For 9 sheets that contain iodine we calculated the energy above the bulk, band gap and mean nearest-neighbour distance with PBE+D3(BJ), running the unnamed code, and the results are summarised below.

| crystal | form | energy above the bulk (J/m²) | band gap (eV) | mean nearest-neighbour distance (Å) |
|---|---|---|---|---|
| Bi2I5Br | 2 layers | 0.199 | 2.35 | 3.0218 |
| CaCdI4 | single layer | 0.207 | 2.46 | 3.0407 |
| MgCdI4 | 2 layers | 0.225 | 2.30 | 2.9379 |
| Ni2CuI6 | 2 layers | 0.304 | 0.00 | 2.6939 |
| LaYI2O2 | single layer | 0.307 | 3.58 | 2.6471 |
| Hg2AsI | 2 layers | 0.317 | 0.00 | 2.6925 |
| AlPd5I2 | 2 layers | 0.600 | 0.00 | 2.6957 |
| WPI | single layer | 1.301 | 0.00 | 2.5628 |
| MoPI | 3 layers | 1.331 | 0.00 | 2.5514 |

- At the top end, CaCdI4 reaches a mean nearest-neighbour distance of 3.0407 Å, and at the bottom end MoPI has 2.5514 Å.
- Crystals with a higher energy above the bulk tend to have a smaller mean nearest-neighbour distance.
- The tendency does not hold for AlPd5I2 against LaYI2O2: the energy above the bulk is higher for AlPd5I2 (0.600 J/m² against 0.307 J/m²), whereas its mean nearest-neighbour distance is larger (2.6957 Å against 2.6471 Å).